The table lists the density of states near the Fermi level, density and mean nearest-neighbour distance of 10 crystals of two elements, calculated with optB86b-vdW in VASP.

| crystal | structure | DOS within 0.2 eV of the Fermi level (states/eV per atom) | density (g/cm³) | mean nearest-neighbour distance (Å) |
|---|---|---|---|---|
| NbN | wurtzite | 0.3 | 6.7 | 1.9927 |
| Ge3C | P-4m2 | 0.1 | 5.4 | 2.1942 |
| Al2Ni | antifluorite | 0.4 | 4.1 | 2.4499 |
| MnAl | CsCl type | 1.0 | 5.4 | 2.5347 |
| TiRh7 | Fm-3m | 0.9 | 11.5 | 2.6948 |
| Al5Ni | C2/m | 0.4 | 3.6 | 2.7127 |
| Nb2W3 | R-3m | 0.5 | 14.8 | 2.7539 |
| Cd2Ge3 | C2/m | 0.5 | 6.9 | 2.7703 |
| SnAs | zinc blende | 0.9 | 4.9 | 2.7731 |
| SrIr2 | cubic Laves | 1.1 | 13.7 | 2.8800 |

A larger mean nearest-neighbour distance generally goes with a higher density of states near the Fermi level. Cd2Ge3 and MnAl run against this tendency. Cd2Ge3 has the larger mean nearest-neighbour distance, 2.7703 Å against 2.5347 Å, but its density of states near the Fermi level, 0.5 states/eV per atom, is lower than the 1.0 states/eV per atom of MnAl. With mean nearest-neighbour distance values of 2.6948 Å and 2.7127 Å, TiRh7 and Al5Ni are nearly alike in this respect, yet their density of states near the Fermi level is 0.9 states/eV per atom and 0.4 states/eV per atom, respectively. In the table, SrIr2 has the highest density of states near the Fermi level, at 1.1 states/eV per atom, and Ge3C has the lowest density of states near the Fermi level, at 0.1 states/eV per atom.